Listed below are 13 crystals of space group P4/mmm that contain ruthenium with their bulk modulus and Debye temperature. The values were calculated in UPET 0.3.1 at the PET-OMat-S level.

| crystal | bulk modulus (GPa) | elastic Debye temperature (K) |
|---|---|---|
| TaRuC2 | 301 | 440.3 |
| VRuN2 | 296 | 473.2 |
| TaNbRu6 | 253 | 413.2 |
| NbRu3Si2 | 235 | 427.8 |
| TaNbRu2 | 225 | 327.9 |
| NbCo2Ru | 224 | 478.6 |
| Ga2RhRu | 189 | 395.4 |
| Al7Cu2Ru5 | 167 | 494.3 |
| Hf2NiRu | 167 | 277.6 |
| Al3AuRu2 | 166 | 417.3 |
| NiRuGe2 | 164 | 265.3 |
| Co2NiRuSi8 | 162 | 463.0 |
| MnRu3 | 121 | 478.7 |

- The highest bulk modulus in the table, 301 GPa, was found for TaRuC2. The lowest, 121 GPa, was found for MnRu3.
- Within this table, no clear connection was found between the Debye temperature of a crystal and its bulk modulus.
- A mean bulk modulus of 260 GPa was found for the 3 crystals that contain tantalum, compared with 189 GPa for the remaining ones.